**Computed minimum direct gaps of crystals that contain tin**

The following table summarizes calculated minimum direct gaps for 13 crystals that contain tin. The calculations employed PBEsol as implemented in Elk. Values of the mean atomic mass follow from the formula of each crystal and are not calculation results.

```
crystal,mean atomic mass (u),minimum direct gap (eV)
SrSnF4 (R-3m),47,3.888
TiSnPb2O6 (Pmm2),68,2.141
SiSnC2 (R3m),43,2.120
LaTiAlSnO6 (F-43m),43,2.080
SiSnC2 (P-4m2),43,2.008
SnC (wurtzite),65,0.963
OsSnS (Pmn2_1),114,0.919
SnO2 (rutile),50,0.889
OsSnSe (Pmn2_1),129,0.874
OsSnTe (Pmn2_1),146,0.768
MgSnSe2 (R-3m),75,0.370
SiSn (P6_3mc),73,0.325
Ge3SnTe4 (Cm),106,0.298
```

With some exceptions, the crystals with a larger minimum direct gap show a lower mean atomic mass. A counterexample is given by TiSnPb2O6 and SiSnC2 (P-4m2). With a minimum direct gap of 2.141 eV, TiSnPb2O6 exceeds SiSnC2 (P-4m2) (2.008 eV) in this respect, but its mean atomic mass, 68 u, is higher than the 43 u found for SiSnC2 (P-4m2). Substitution down a single group, as in OsSnS 0.919 eV, OsSnSe 0.874 eV, OsSnTe 0.768 eV, lowers the minimum direct gap at each step.